## Calculated bulk modulus, Debye temperature and entropy at 298 K of crystals of the CsCl type

This table holds calculated bulk modulus, Debye temperature and entropy at 298 K for 10 crystals of the CsCl type. The method is PET-OMAD-S, and the program is UPET 0.3.1.

\begin{tabular}{lrrr}
\hline
crystal & bulk modulus (GPa) & elastic Debye temperature (K) & entropy at 298 K (J/(K·mol of atoms)) \\
\hline
CsI & 12.11 & 120.94 & 61.6 \\
CsBr & 15.41 & 137.44 & 57.6 \\
CsCl & 18.02 & 163.01 & 51.4 \\
LiHg & 37.83 & 166.68 & 39.4 \\
HfBe & 127.87 & 362.89 & 25.5 \\
ScPt & 137.21 & 244.03 & 42.7 \\
TiFe & 185.67 & 513.31 & 24.8 \\
GaIr & 220.00 & 298.63 & 36.0 \\
MnSi & 233.44 & 593.55 & 20.7 \\
ReW & 329.13 & 287.91 & 37.7 \\
\hline
\end{tabular}

By and large, the crystals with the higher Debye temperature are those with the lower entropy at 298 K. Compare ScPt with LiHg. With 244.03 K, ScPt has the higher Debye temperature (against 166.68 K), yet its entropy at 298 K of 42.7 J/(K·mol of atoms) is higher than the 39.4 J/(K·mol of atoms) of LiHg. The highest entropy at 298 K belongs to CsI (61.6 J/(K·mol of atoms)), the lowest to MnSi (20.7 J/(K·mol of atoms)).